Table of mean nearest-neighbour distance and effective hole mass for crystals of space group Cm

For 11 crystals of space group Cm, the table lists mean nearest-neighbour distance and effective hole mass as calculated at the PBEsol level in Quantum ESPRESSO 7.5.

```
crystal     mean nearest-neighbour distance (Å)  hole mass (mₑ)
KLaC2O6                                    1.54             3.0
AlB3N4                                     1.60             0.9
GaInB2N4                                   1.70             0.7
Hf2Si3GeN8                                 1.86             0.9
YAl2GaN4                                   1.94             1.7
AlGaIn4N6                                  2.03             0.2
Sc5InN6                                    2.13             0.4
YSc2AlN4                                   2.16             0.5
Al4As3P                                    2.42             0.3
MnCdTe2                                    2.71             0.4
TlGeI2Br                                   2.76             0.2
```

On the whole, the effective hole mass falls as the mean nearest-neighbour distance rises, though not for every pair. MnCdTe2 and AlGaIn4N6 go against this: MnCdTe2 has the larger mean nearest-neighbour distance of the two (2.71 Å against 2.03 Å), yet its effective hole mass is larger (0.4 mₑ against 0.2 mₑ). The mean nearest-neighbour distance ranges from 1.54 Å for KLaC2O6 to 2.76 Å for TlGeI2Br.

Calculations of this kind do not show whether all of these crystals can be made, and some of them exist only on paper.